Density of states near the Fermi level and maximum atomic spin moment of point defects in crystals that contain molybdenum

The following table gives calculated values of density of states near the Fermi level and maximum atomic spin moment for 6 point defects in crystals that contain molybdenum. All values were obtained with r2SCAN in VASP 6.6.1. The crystal structures had been relaxed beforehand with PBE.

| crystal | crystal structure | defect | DOS within 0.4 eV of the Fermi level (states/eV per atom) | max. spin moment of an atom (μB) |
|---|---|---|---|---|
| TiMoN2 | P3m1 | N vacancy (site 2 of 4), cell of 31 atoms | 0.44 | 0.58 |
| HfV2MoO8 | Cmmm | Nb-doped, cell of 24 atoms | 0.27 | 1.67 |
| FeMoSbP | Pm | 25% W | 0.64 | 1.78 |
| CrAlMo | I4mm | Mo vacancy, cell of 26 atoms | 0.57 | 2.07 |
| Al2Fe3Mo3C2 | P-4m2 | 16.7% Cr | 0.71 | 2.35 |
| Mo | bcc | 12.5% Fe | 0.66 | 2.74 |

Crystals with a larger maximum atomic spin moment tend, on the whole, to have a higher density of states near the Fermi level as well. Nb-doped HfV2MoO8 departs from this tendency. Its maximum atomic spin moment is larger than that of the N vacancy in TiMoN2 (1.67 μB against 0.58 μB), yet its density of states near the Fermi level is lower (0.27 states/eV per atom against 0.44 states/eV per atom). Within this set, the highest density of states near the Fermi level belongs to Al2Fe3Mo3C2 with 16.7% Cr (0.71 states/eV per atom), while the lowest density of states near the Fermi level is found for Nb-doped HfV2MoO8 (0.27 states/eV per atom).